Band gaps of crystals of space group C2/m that contain nitrogen

The band gaps below were calculated for 8 crystals of space group C2/m that contain nitrogen with SCAN, using VASP 6.6.1. Structures come from an earlier relaxation with r2SCAN. Mean atomic masses come from the formulas, not from the calculations.

\begin{tabular}{lrr}
\hline
crystal & band gap (eV) & mean atomic mass (u) \\
\hline
CaCd2C3N6 & 2.96 & 32.1 \\
Sc2AlIn2N5 & 1.95 & 41.7 \\
Y2Sc2InN5 & 1.16 & 45.3 \\
Y2Sc2GaN5 & 0.93 & 40.7 \\
Y2Sc2AlN5 & 0.69 & 36.5 \\
Hf4Ti3N7 & 0.00 & 68.3 \\
Zr2Hf2CN3 & 0.00 & 74.2 \\
TaNb2N3 & 0.00 & 68.1 \\
\hline
\end{tabular}

With one element replaced by the next in its group, the band gap goes up each time: Y2Sc2AlN5 0.69 eV, Y2Sc2GaN5 0.93 eV, Y2Sc2InN5 1.16 eV. In most cases, a crystal with a larger band gap has a lower mean atomic mass. One exception is Sc2AlIn2N5 compared with Y2Sc2AlN5: a larger band gap (1.95 eV against 0.69 eV), but a higher mean atomic mass (41.7 u against 36.5 u).